Crystals of space group I-4m2, calculated minimum direct gap and volume per atom

For 10 crystals of space group I-4m2, the minimum direct gap and volume per atom were calculated with PW91 using SIESTA 5.4.2. The results are given below. The column of mean atomic mass follows from composition alone.

```
crystal	minimum direct gap (eV)	mean atomic mass (u)	volume per atom (Å³)
ZnCd2Se3	0.693	87.85	27.8
AlIn2SbP2	0.284	73.39	27.5
Al3Sb2P	0.868	59.24	27.2
Al3As2N	0.217	40.80	18.5
Sc5In2N7	1.730	39.46	15.1
Si9Sn	0.325	37.15	22.1
LiCr4SbO8	1.331	33.19	11.4
Si9Ge	0.567	32.54	21.0
LiCr4AsO8	1.108	29.85	10.9
VAlO4	0.781	23.65	10.4
```

The mean atomic mass is mostly higher where the volume per atom is larger, though not in every case. The tendency does not hold for Si9Sn and Al3As2N. The volume per atom of Si9Sn is larger, 22.1 Å³ against 18.5 Å³, but its mean atomic mass, 37.15 u, is lower than that of Al3As2N, 40.80 u. Likewise, Si9Ge has a larger volume per atom than Sc5In2N7 (21.0 Å³ and 15.1 Å³, respectively), while the mean atomic mass of Si9Ge (32.54 u) is lower than that of Sc5In2N7 (39.46 u). The mean volume per atom is 10.9 Å³ among the 3 crystals that contain oxygen and 22.7 Å³ among the others. The volume per atom ranges from 10.4 Å³ for VAlO4 to 27.8 Å³ for ZnCd2Se3.